## Calculated maximum atomic spin moment and outward shift of the neighbours of point defects in crystals that contain tin

For each of 12 point defects in crystals that contain tin, the table gives the maximum atomic spin moment and outward shift of the neighbours as calculated with PBE in the unnamed code.

| crystal | crystal structure | defect | max. spin moment of an atom (μB) | mean outward shift of neighbours (Å) |
|---|---|---|---|---|
| Na2CoSnO4 | C2/m | Sn vacancy, cell of 31 atoms | 2.693 | 0.26 |
| Co3Ag3Sn2 | R-3m | Co vacancy (11-fold site), cell of 31 atoms | 1.690 | −0.01 |
| GeSnO4 | Cmmm | Sn vacancy, cell of 23 atoms | 0.668 | 0.06 |
| LiInSnO4 | Pmc2_1 | In vacancy, cell of 27 atoms | 0.551 | 0.20 |
| Cs2SnI6 | Fm-3m | Sn vacancy, cell of 35 atoms | 0.532 | −0.02 |
| Si3SnO8 | Immm | Si vacancy (6-fold site), cell of 35 atoms | 0.460 | 0.17 |
| GeSnS4 | – | Ge vacancy, sheet, cell of 23 atoms | 0.377 | −0.15 |
| SnPS3 | Pc | S-on-P antisite (site 2 of 2), cell of 40 atoms | 0.350 | 0.17 |
| Cd2GeSnO6 | R3 | Sn vacancy, cell of 39 atoms | 0.317 | 0.13 |
| Zn2GeSnN4 | Pc | Zn vacancy (site 2 of 2), cell of 31 atoms | 0.292 | 0.16 |
| Si2SnC | R3m | Sn vacancy, cell of 27 atoms | 0.243 | 0.39 |
| Cs2SnCl6 | Fm-3m | Cl vacancy, cell of 35 atoms | 0.183 | 0.02 |

The largest outward shift of the neighbours in the table belongs to the Sn vacancy in Si2SnC, at 0.39 Å, and the smallest to the Ge vacancy in GeSnS4, at −0.15 Å. There is no evident connection here between maximum atomic spin moment and outward shift of the neighbours.